Crystals that contain silicon: Young's modulus, c-axis Drude plasma energy, Debye temperature and c-axis product of resistivity and mean free path

The table lists the Young's modulus, c-axis Drude plasma energy, Debye temperature and c-axis product of resistivity and mean free path of 6 crystals that contain silicon. We calculate all values with PBEsol in GPAW.

| crystal | Young's modulus (GPa) | c-axis Drude plasma energy (eV) | elastic Debye temperature (K) | c-axis product of resistivity and mean free path (×10⁻¹⁶ Ω m²) |
|---|---|---|---|---|
| TiWSi2Ge2 (P4mm) | 316.46 | 3.664 | 539.3 | 20.0 |
| TaSiC2 (P3m1) | 257.29 | 4.064 | 511.1 | 11.7 |
| Ru2SiGe (P4/mmm) | 268.64 | 5.303 | 459.0 | 17.8 |
| MoSiC2 (R3m) | 253.41 | 2.337 | 627.2 | 38.0 |
| WSiC2 (P3m1) | 286.26 | 3.951 | 530.4 | 17.9 |
| WMoSi2Ge2 (P4mm) | 397.96 | 2.871 | 574.2 | 37.2 |

In this table, the Debye temperature and the c-axis Drude plasma energy put the crystals in exactly opposite orders. At 627.2 K, the Debye temperature of MoSiC2 is the highest Debye temperature in the table. The lowest Debye temperature belongs to Ru2SiGe, with 459.0 K.